Computed lattice parameter a and density for a set of crystals with the half-Heusler structure

For 9 crystals with the half-Heusler structure, the lattice parameter a and density were calculated with PBEsol using GPAW, and the results are collected in the table below. The mean atomic mass column is taken from the formula rather than from the calculations.

| crystal | a (Å) | mean atomic mass (u) | density (g/cm³) |
|---|---|---|---|
| YAuPb | 6.73 | 164.36 | 10.74 |
| LuPdBi | 6.56 | 163.46 | 11.55 |
| MgMnBi | 6.49 | 96.07 | 7.02 |
| LiAlSi | 5.91 | 20.67 | 1.99 |
| NaAlSi | 6.25 | 26.02 | 2.13 |
| NiPdSi | 5.54 | 64.40 | 7.56 |
| KAlSi | 6.66 | 31.39 | 2.12 |
| YAlAu | 6.53 | 104.29 | 7.47 |
| ScAgSn | 6.42 | 90.51 | 6.82 |

The largest lattice parameter a in the table belongs to YAuPb, at 6.73 Å, and the smallest to NiPdSi, at 5.54 Å. On the whole, the lattice parameter a tends to rise with the mean atomic mass. MgMnBi and KAlSi go against this tendency. MgMnBi has the higher mean atomic mass (96.07 u against 31.39 u), yet its lattice parameter a is smaller (6.49 Å against 6.66 Å). The 4 crystals that contain silicon have a mean lattice parameter a of 6.09 Å, compared with 6.55 Å for the rest. A steady rise in the lattice parameter a is seen when a single element is taken down its group: LiAlSi 5.91 Å, NaAlSi 6.25 Å, KAlSi 6.66 Å.